**Band gaps of crystals that contain oxygen**

Using HSE06@PBE in GPAW, we obtained the band gaps of 14 crystals that contain oxygen. The table shows them. The crystal structures were relaxed with rVV10 beforehand. The mean atomic mass follows directly from the composition. It is not computed.

```
crystal           band gap (eV)  mean atomic mass (u)
CdSnO2 (Cmc2_1)             0.9                  65.8
In2Ge2O5 (P-3m1)            1.1                  50.5
SnPb3O4 (I4mm)              1.6                 100.5
ZnGe3O4 (Pmm2)              1.7                  43.4
GeSnO2 (P4/nmm)             1.8                  55.8
PdPtTe4O10 (P-1)            1.9                  60.7
SnO (Pmn2_1)                2.2                  67.4
GeSnO2 (Cmc2_1)             2.3                  55.8
NbSn2BiO6 (Pmm2)            2.6                  63.5
Ba2NbBiO6 (Pmm2)            2.7                  67.3
AuHO2 (Pmn2_1)              2.7                  57.5
WMo3O12 (Pm)                3.0                  41.5
PbSeO3 (P2_1/m)             3.9                  66.8
SnSO4 (Pnma)                5.0                  35.8
```

The band gap ranges from 0.9 eV for CdSnO2 to 5.0 eV for SnSO4. No clear trend connects the band gap with the mean atomic mass in this set.